### Crystals of space group R3m compared by effective electron mass, effective hole mass, formation energy and minimum direct gap

Calculated values of effective electron mass, effective hole mass, formation energy and minimum direct gap for 10 crystals of space group R3m are collected in the table. The calculations used PBE+D3(BJ) in VASP 6.6.1.

| crystal | electron mass (mₑ) | hole mass (mₑ) | formation energy (eV/atom) | minimum direct gap (eV) |
|---|---|---|---|---|
| LiSbNF | 0.71 | 1.669 | -1.1303 | 2.164 |
| BaSiN2 | 0.24 | 1.721 | -0.2816 | 1.088 |
| LiNO3 | 2.62 | 2.091 | -0.9367 | 2.466 |
| WMoS4 | 0.61 | 0.653 | -0.9772 | 1.562 |
| In2NCl | 0.36 | 0.485 | -0.1636 | 0.673 |
| ScAlTeSe2 | 0.43 | 0.396 | -1.0426 | 1.428 |
| ScBi2SbS6 | 0.26 | 0.634 | -0.7988 | 0.761 |
| Ti2BrN2Cl | 1.37 | 0.968 | -1.5506 | 1.228 |
| SnPbSbP | 0.36 | 0.261 | 0.1453 | 0.688 |
| Sc2Te2Se | 0.47 | 0.251 | -1.3286 | 1.032 |

The formation energy is highest for SnPbSbP (0.1453 eV/atom) and lowest for Ti2BrN2Cl (-1.5506 eV/atom). A tendency is clear: where the formation energy is higher, the effective electron mass is mostly smaller. Against the trend, the effective electron mass of LiNO3 (2.62 mₑ) is larger than that of Sc2Te2Se (0.47 mₑ), even though the formation energy of LiNO3 is higher, -0.9367 eV/atom against -1.3286 eV/atom.